# Computed values of formation energy and mean nearest-neighbour distance for crystals that contain tantalum

In the table I have put together the formation energy and mean nearest-neighbour distance of 13 crystals that contain tantalum. I calculated every value myself in SevenNet 0.13.0 at the SevenNet-l3i5 level.

| crystal | structure | formation energy (eV/atom) | mean nearest-neighbour distance (Å) |
|---|---|---|---|
| Ta2NbVC4 | P-6m2 | -0.1571 | 2.23 |
| ZrTi2TaN4 | C2/m | -1.5543 | 2.14 |
| Ta2Al3Rh | P6_3/mmc | -0.5894 | 2.64 |
| YScTa2O8 | P2 | -3.2071 | 1.98 |
| TaNb2C3 | Immm | -0.5658 | 2.24 |
| LaTiTaO6 | P312 | -3.1957 | 2.04 |
| ZrTaCN | R3m | -1.1064 | 2.24 |
| Ta3CuO8 | Pmmn | -2.4333 | 1.89 |
| LaTaSiGeO8 | I-4m2 | -2.5498 | 1.80 |
| TaAlN2O | C2/m | -1.4408 | 1.92 |
| TaSbO5 | I4mm | -1.9092 | 1.91 |
| TaMo3 | Cmmm | -0.0951 | 2.71 |
| Ti3TaSi8 | C222 | -0.5553 | 2.55 |

At the top of the range for formation energy is TaMo3 with -0.0951 eV/atom, and at the bottom is YScTa2O8 with -3.2071 eV/atom. In general I found that a higher formation energy goes together with a larger mean nearest-neighbour distance, but not in every case.

I noticed at least one case that does not fit. With -0.1571 eV/atom, the formation energy of Ta2NbVC4 is higher than the -0.5894 eV/atom of Ta2Al3Rh, but the mean nearest-neighbour distance of Ta2NbVC4 is smaller, at 2.23 Å against 2.64 Å. A further exception in my data is Ta3CuO8 compared with YScTa2O8. Although the formation energy of Ta3CuO8 is higher (-2.4333 eV/atom, against -3.2071 eV/atom for YScTa2O8), its mean nearest-neighbour distance is smaller, at 1.89 Å compared with 1.98 Å. If I only take the 6 crystals that contain oxygen, the mean formation energy is -2.4560 eV/atom. The other crystals give a mean of -0.6605 eV/atom.